Below are 12 point defects in crystals that contain hafnium with their maximum gap near the Fermi level and change in volume per atom, all computed at the PBE level using GPAW.

| crystal | crystal structure | defect | max. gap near the Fermi level (eV) | change in volume (%) |
|---|---|---|---|---|
| ZrHfSi2O8 | I-4m2 | 25% Al | 4.9 | 1.69 |
| HfSiO4 | F-43m | In-doped, cell of 24 atoms | 4.2 | 8.15 |
| HfO2 | P2_1/c | 12.5% Ta | 3.4 | -0.69 |
| Zr3HfO8 | Amm2 | Nb-doped, cell of 24 atoms | 3.4 | -0.72 |
| Ba2ZrHfO6 | P4/mmm | 8.33% Cl | 3.0 | 5.15 |
| MgHfAl2O6 | Imm2 | Bi-doped, cell of 40 atoms | 2.8 | 2.85 |
| HfAg4S4 | I-42m | Se-doped, cell of 36 atoms | 1.0 | 0.79 |
| ZrHfTi2O8 | Pm | P-doped, cell of 24 atoms | 1.0 | -5.31 |
| HfSi3O8 | P2/m | 12.5% N | 0.8 | 1.15 |
| HfAl2CdO6 | P-3m1 | Ag-doped, cell of 40 atoms | 0.8 | -0.08 |
| HfSiC2 | P3m1 | 16.7% P | 0.4 | 9.18 |
| HfSnS4 | Imma | Br-doped, cell of 24 atoms | 0.4 | 2.78 |

In this set, the change in volume per atom is largest for HfSiC2 with 16.7% P (9.18 %) and smallest for P-doped ZrHfTi2O8 (-5.31 %). Within this set, change in volume per atom and maximum gap near the Fermi level appear unrelated. The 4 crystals that contain silicon have a mean change in volume per atom of 5.04 %, the others 0.60 %.